This table contains 11 crystals of space group P4/mmm. Their Young's modulus and elastic constant C13 were computed with MACE-MPA-0 in MACE.

```
crystal      Young's modulus (GPa)  C13 (GPa)
BaCa2PbS                      38.5          5
LiAlAg2                       63.4         55
SrRuSO2                       64.4         62
ZrTiCu2                       76.0         93
HfIr                         110.9        184
GdTiSO2                      112.1         64
Ti5Al6Rh                     180.7        110
Fe2CoRu                      224.5        166
FeCo6Pt                      235.2        153
ZrTiCN                       409.0        108
ZrHf2TiC2N2                  462.4        126
```

- In most cases, the elastic constant C13 is higher where the Young's modulus is higher.
- The tendency is not followed by ZrTiCN and HfIr. Although the Young's modulus of ZrTiCN is higher (409.0 GPa against 110.9 GPa), its elastic constant C13 is lower than that of HfIr (108 GPa against 184 GPa).
- The elastic constant C13 ranges from 5 GPa for BaCa2PbS to 184 GPa for HfIr.
- Although the Young's modulus is almost equal for HfIr (110.9 GPa) and GdTiSO2 (112.1 GPa), the elastic constant C13 differs markedly, being 184 GPa and 64 GPa respectively.
- Crystals that contain sulfur, 3 in number, average 44 GPa in elastic constant C13, while the remaining crystals average 124 GPa.

Whether each of these crystals can actually be made is not established by such calculations. Some of them are known only on paper.